**Table of crystals of space group P-6m2 with Fermi velocity, volume per atom and maximum zone-centre phonon frequency without LO shift**

Here are 7 crystals of space group P-6m2 with their Fermi velocity, volume per atom and maximum zone-centre phonon frequency without LO shift. These values come from PBEsol calculations run in the unnamed plane-wave code.

| crystal | mean Fermi velocity (×10⁵ m/s) | volume per atom (Å³) | max. phonon at Γ, no LO shift (cm⁻¹) |
|---|---|---|---|
| Ta2SeS | 5.250 | 16.023 | 348.89 |
| Ni2AsP | 5.563 | 12.974 | 315.42 |
| HfAlW | 6.150 | 17.289 | 235.32 |
| VRuN2 | 3.290 | 9.009 | 626.25 |
| TaNbB2 | 4.761 | 14.352 | 608.79 |
| TaNbGe2 | 3.749 | 21.495 | 319.88 |
| Zn2SbI | 6.935 | 24.409 | 141.71 |

Of all the entries, VRuN2 has the smallest volume per atom (9.009 Å³), while Zn2SbI has the largest (24.409 Å³). On the whole, volume per atom and maximum zone-centre phonon frequency without LO shift move in opposite directions here. Where the volume per atom is larger, the maximum zone-centre phonon frequency without LO shift is usually lower. Ta2SeS and Ni2AsP go against the trend. The volume per atom is larger for Ta2SeS (16.023 Å³ versus 12.974 Å³), but the maximum zone-centre phonon frequency without LO shift of Ta2SeS (348.89 cm⁻¹) is higher than that of Ni2AsP (315.42 cm⁻¹).